**Surface energy and minimum direct gap for a set of films that contain chlorine**

For this exercise I calculated the surface energy and minimum direct gap of 16 films that contain chlorine with r2SCAN, running GPAW, and collected the results in the table below.

\begin{tabular}{lrrrr}
\hline
crystal & crystal structure & film & surface energy (J/m²) & minimum direct gap (eV) \\
\hline
ZrBN2Cl(100) & I-4m2 & 5.9 Å & 0.753 & 2.3 \\
LiCl(110) & rock salt & 10.7 Å & 0.391 & 5.9 \\
Ba2TlPCl2(11-20) & P-6m2 & 4.4 Å & 0.360 & 0.7 \\
Li2HCl(11-20) & R-3m & 8.3 Å & 0.345 & 4.1 \\
Mg2PCl(11-20) & P-6m2 & 11.2 Å & 0.339 & 2.1 \\
SrCaPCl(110) & P4/mmm & 9.1 Å & 0.336 & 1.2 \\
MgCdAsCl(11-20) & P3m1 & 4.4 Å & 0.272 & 1.8 \\
AgCl(001) & rock salt & 16.3 Å & 0.223 & 2.7 \\
NaCl(001) & rock salt & 5.6 Å & 0.192 & 5.9 \\
CsCl(110) & CsCl type & 8.4 Å & 0.185 & 5.1 \\
CsClO3(11-20) & R3m & 12.7 Å & 0.183 & 5.8 \\
Na3BrCl2(110) & I4/mmm & 8.6 Å & 0.172 & 5.6 \\
RbCl(001) & rock salt & 6.7 Å & 0.127 & 5.5 \\
Rb2PdCl6(111) & Fm-3m & 22.8 Å & 0.101 & 1.5 \\
CsGeBr2Cl(010) & Cm & 8.0 Å & 0.089 & 3.5 \\
Cs2TeCl6(111) & Fm-3m & 6.0 Å & 0.077 & 3.3 \\
\hline
\end{tabular}

The minimum direct gap and surface energy columns show no clear relation to each other. Averaged over the 3 crystals that contain phosphorus, the minimum direct gap is 1.3 eV, against 4.1 eV for the rest.